Crystals of space group P3m1: longitudinal speed of sound and Debye temperature

We calculated the longitudinal speed of sound and Debye temperature of 11 crystals of space group P3m1 with PET-OMat-S, using UPET 0.3.1. The results are collected in the table. The mean atomic mass in the table was taken from the formula, not calculated.

| crystal | longitudinal speed of sound (km/s) | mean atomic mass (u) | elastic Debye temperature (K) |
|---|---|---|---|
| TaCr3CN3 | 7.627 | 48.87 | 715 |
| TiNbCrN3 | 7.844 | 39.13 | 667 |
| TaSi3C4 | 7.852 | 39.16 | 658 |
| Cr3Al2WC2 | 6.633 | 52.23 | 562 |
| TiTaCrN3 | 6.643 | 53.81 | 548 |
| Nb3WMo2C3 | 6.438 | 76.72 | 488 |
| ZrMo2CN2 | 6.790 | 53.86 | 461 |
| Al4As3P | 6.121 | 45.46 | 412 |
| Zn4Te2SeS | 4.002 | 78.47 | 243 |
| In3SbP2 | 3.998 | 88.03 | 237 |
| CdAg2Au | 3.141 | 131.28 | 172 |

TaSi3C4 came out with the highest longitudinal speed of sound, 7.852 km/s, while CdAg2Au had the lowest longitudinal speed of sound, 3.141 km/s. On the whole, the Debye temperature tended to be higher where the longitudinal speed of sound was higher. The trend did not hold for TaSi3C4 and TaCr3CN3: TaSi3C4 had the higher longitudinal speed of sound (7.852 km/s, against 7.627 km/s for TaCr3CN3), but its Debye temperature, 658 K, was lower than that of TaCr3CN3, 715 K.